# Change in volume per atom and distance to the site's neighbours across point defects in crystals that contain mercury

This table holds calculated values of the change in volume per atom and distance to the site's neighbours for 17 point defects in crystals that contain mercury. The calculations were done in VASP at the PBE level.

```
crystal,crystal structure,defect,change in volume (%),mean distance to neighbours (Å)
Hg5Te4S,R3m,8.33% Cl,0.76,3.059
ZnHg2SeS2,P3m1,25% Br,6.01,2.973
Hg2PI,R3m,25% Se,1.72,2.783
Zn2Cd3Hg2Te7,R3m,4.76% Sb,-0.37,2.776
Cd3Hg2Te5,R3m,16.7% Ga,-0.34,2.770
ZnCdHgS3,P3m1,8.33% Sb,2.88,2.678
Zn5HgTe4Se2,P3m1,25% Sb,-1.27,2.671
Hg4Te3Se,P-43m,"Zn-doped, cell of 32 atoms",-1.48,2.663
CdHgTeS,Pmm2,"As-doped, cell of 32 atoms",-1.56,2.615
Cd2HgSeS2,P3m1,12.5% In,1.34,2.606
ZnHg4Se5,R3m,8.33% Au,-1.17,2.592
ZnCdHg2Te4,Pmm2,25% As,-6.57,2.558
HgZnTe2,P3m1,16.7% P,-6.66,2.520
ZnHgSe2,R3m,"Ga-doped, cell of 28 atoms",-1.17,2.484
CuHgSBr,Pmma,12.5% Se,-0.15,2.466
CdHgSeS,R3m,14.3% Cu,-2.86,2.381
ZnHgTeS,R3m,"N-doped, cell of 32 atoms",-3.30,2.229
```

The distance to the site's neighbours ranges from 2.229 Å for N-doped ZnHgTeS up to 3.059 Å for Hg5Te4S with 8.33% Cl. There is a general tendency for the distance to the site's neighbours to be larger in crystals whose change in volume per atom is larger. Compare CuHgSBr with 12.5% Se with Zn-doped Hg4Te3Se. Although the change in volume per atom of CuHgSBr with 12.5% Se (-0.15 %) is larger than that of Zn-doped Hg4Te3Se (-1.48 %), the distance to the site's neighbours of CuHgSBr with 12.5% Se (2.466 Å) is smaller than that of Zn-doped Hg4Te3Se (2.663 Å).